Below are 11 crystals of four elements with their density, density of states near the Fermi level and volume per atom, each calculated with LDA using SIESTA.

```
crystal       structure  density (g/cm³)  DOS within 0.2 eV of the Fermi level (states/eV per atom)  volume per atom (Å³)
CoNiPt2Ge4           Pm            11.56                                                      0.353                 14.34
In2Ni3Pd3Sb2       Pmm2             9.63                                                      0.510                 16.69
ZrHfTiN3           P3m1             9.31                                                      0.325                 10.69
CoRuSiGe           P4mm             8.67                                                      0.691                 12.48
GePbSbAs            R3m             7.34                                                      0.323                 26.96
Si3GePb2C4          R3m             6.84                                                      0.183                 15.02
GaTlTeSe            R3m             6.82                                                      0.102                 29.26
Cd4SnTe2S3         I4mm             6.71                                                      0.189                 22.75
ZrZn4As2P2       P4/mmm             5.60                                                      0.173                 18.60
Al2Ga2SbN3           Cm             4.55                                                      0.165                 16.30
ZnSiB2C          Pmn2_1             3.51                                                      0.115                 12.03
```

Crystals with a higher density of states near the Fermi level mostly have a higher density. One exception: CoRuSiGe has a higher density of states near the Fermi level than CoNiPt2Ge4 (0.691 states/eV per atom against 0.353 states/eV per atom), while its density is lower (8.67 g/cm³ against 11.56 g/cm³).